**Results on maximum atomic spin moment and maximum gap near the Fermi level for point defects in crystals that contain sulfur**

Calculations with PBE+D3(BJ) in VASP have now been completed for 13 point defects in crystals that contain sulfur, and the table presents the resulting maximum atomic spin moment and maximum gap near the Fermi level. Structural relaxation had been carried out in advance with PBE, and the resulting geometries were used as given.

| crystal | crystal structure | defect | max. spin moment of an atom (μB) | max. gap near the Fermi level (eV) |
|---|---|---|---|---|
| Mg4Te3S | P3m1 | H interstitial, cell of 33 atoms | 0.20 | 0.61 |
| CdS | wurtzite | As-doped, cell of 36 atoms | 0.23 | 0.69 |
| AlGa3S6 | Cm | Ga vacancy (site 3 of 3), cell of 29 atoms | 0.22 | 0.78 |
| SnS2 | – | As-doped, sheet, cell of 36 atoms | 0.20 | 1.06 |
| Li2S | Immm | Bi-doped, +3.6% biaxial strain in the (110) plane, cell of 24 atoms | 0.31 | 1.22 |
| Cs2Na2TeS | P4mm | Sb-doped, cell of 24 atoms | 0.27 | 1.23 |
| Li8SeS3 | Pm-3m | Li-on-Se antisite, cell of 48 atoms | 0.04 | 1.25 |
| AlGaCu2S4 | I-4 | Cu vacancy (site 1 of 2), +2.25% biaxial strain in the (001) plane, cell of 31 atoms | 0.08 | 1.25 |
| GaIn3Se2S2 | Pm | Cd-doped, cell of 32 atoms | 0.13 | 1.27 |
| Ga2TeS2 | I4_1md | Ga vacancy, cell of 29 atoms | 0.18 | 1.34 |
| GaS | – | Ga vacancy, sheet, cell of 35 atoms | 0.16 | 1.66 |
| LiGaS2 | I-42d | As-doped, cell of 32 atoms | 0.35 | 1.66 |
| MgCdS2 | P3m1 | Cd vacancy, cell of 35 atoms | 0.22 | 1.90 |

The maximum gap near the Fermi level ranges from 0.61 eV for the H interstitial in Mg4Te3S to 1.90 eV for the Cd vacancy in MgCdS2. The data do not show any evident connection between the maximum atomic spin moment and the maximum gap near the Fermi level.